In-plane Young's modulus and mean nearest-neighbour distance of sheets that contain tungsten

The table below lists the in-plane Young's modulus and mean nearest-neighbour distance of 13 sheets that contain tungsten, as calculated with PET-OMat-S in UPET 0.3.1.

\begin{tabular}{lrr}
\hline
crystal & in-plane Young's modulus (N/m) & mean nearest-neighbour distance (Å) \\
\hline
VWTe4 & 65 & 2.7192 \\
Ti2WTe3Se3 & 45 & 2.6201 \\
ZrWSe4 & 64 & 2.5895 \\
W2TeSe3 & 98 & 2.5812 \\
ZrW2MoSe8 & 72 & 2.5711 \\
WSe2 & 105 & 2.5500 \\
WMoSe4 & 97 & 2.5440 \\
WTeS & 103 & 2.5178 \\
WSn3SeS7 & 61 & 2.5124 \\
TaWSeS3 & 86 & 2.4608 \\
WMoSeS3 & 114 & 2.4324 \\
WS2 & 129 & 2.4200 \\
WMoS4 & 119 & 2.4138 \\
\hline
\end{tabular}

Of the crystals listed, WS2 has the highest in-plane Young's modulus, 129 N/m, and Ti2WTe3Se3 the lowest, 45 N/m. As the mean nearest-neighbour distance increases, the in-plane Young's modulus mostly decreases.

Compare W2TeSe3 with WSn3SeS7. The mean nearest-neighbour distance is larger for W2TeSe3 (2.5812 Å, against 2.5124 Å), while the in-plane Young's modulus of W2TeSe3 is higher (98 N/m, against 61 N/m). A further exception is found when WSe2 is compared with TaWSeS3: WSe2 has the larger mean nearest-neighbour distance (2.5500 Å against 2.4608 Å), yet its in-plane Young's modulus is higher than that of TaWSeS3 (105 N/m against 86 N/m). Separating the 6 crystals that contain sulfur from the others gives mean in-plane Young's moduli of 102 N/m and 78 N/m, respectively.